Below are volume per atom and density for 13 crystals of three elements. They come from calculations with B1WC, carried out in VASP. The mean atomic mass is not a calculated result. It follows directly from the formula.

| crystal | structure | volume per atom (Å³) | mean atomic mass (u) | density (g/cm³) |
|---|---|---|---|---|
| TlCuSe2 | I-42d | 24.755 | 106.47 | 7.142 |
| Zn2CdO3 | Cmc2_1 | 12.966 | 48.53 | 6.215 |
| AlGaO3 | R3c | 8.926 | 28.94 | 5.384 |
| MgZrN2 | R-3m | 11.233 | 35.89 | 5.305 |
| AlCuS2 | Pmn2_1 | 18.171 | 38.66 | 3.533 |
| ZnCd5O6 | P31m | 15.231 | 60.29 | 6.573 |
| AlCuTe2 | Pmn2_1 | 26.874 | 86.43 | 5.341 |
| ZnSnO3 | R3c | 11.093 | 46.42 | 6.948 |
| Sn2TeS3 | R-3m | 25.269 | 76.87 | 5.051 |
| Sr3SiO | Imma | 24.862 | 61.39 | 4.100 |
| GeSnTe2 | Pm | 29.021 | 111.63 | 6.388 |
| NaAlSe2 | I-42d | 25.590 | 51.98 | 3.373 |
| ScInN2 | P-4m2 | 14.682 | 46.95 | 5.310 |

GeSnTe2 has the largest volume per atom here, at 29.021 Å³, and AlGaO3 the smallest, at 8.926 Å³. There is a tendency for volume per atom and mean atomic mass to go up together, with some exceptions. Compare AlCuS2 and Zn2CdO3: volume per atom 18.171 Å³ and 12.966 Å³, mean atomic mass 38.66 u and 48.53 u. Here the crystal with the larger volume per atom has the lower mean atomic mass, against the trend. TlCuSe2 and Sr3SiO have nearly the same volume per atom (24.755 Å³ and 24.862 Å³), but their mean atomic masses differ clearly, 106.47 u against 61.39 u. Among the 3 crystals that contain tellurium, the mean volume per atom is 27.055 Å³, compared with 16.751 Å³ for the remaining ones.